Here are 6 crystals with the rock-salt structure. We calculated their volume per atom and density with MS-PBEl, using VASP. The mean atomic mass isn't a calculated result. It follows straight from the formula.

\begin{tabular}{lrrr}
\hline
crystal & volume per atom (Å³) & density (g/cm³) & mean atomic mass (u) \\
\hline
TaC & 11.073 & 14.5 & 96.5 \\
TaB & 11.984 & 13.3 & 95.9 \\
NbB & 12.185 & 7.1 & 51.9 \\
NbS & 15.920 & 6.5 & 62.5 \\
ScS & 17.965 & 3.6 & 38.5 \\
ZnSe & 19.065 & 6.3 & 72.2 \\
\hline
\end{tabular}

Which crystal has the highest density? That's TaC, at 14.5 g/cm³. The lowest belongs to ScS, at 3.6 g/cm³. The density and the volume per atom mostly pull in opposite directions. The crystals with the higher density tend to have the smaller volume per atom.

Here's an exception. The density of ZnSe, 6.3 g/cm³, is higher than the 3.6 g/cm³ of ScS. Even so, the volume per atom of ZnSe is larger: 19.065 Å³, where ScS has 17.965 Å³. Why is ZnSe denser than ScS? Its volume per atom is larger, after all. The answer is mass. The mean atomic mass of ZnSe is 72.2 u, against 38.5 u for ScS. Density is mean atomic mass over volume per atom. So the heavier atoms win.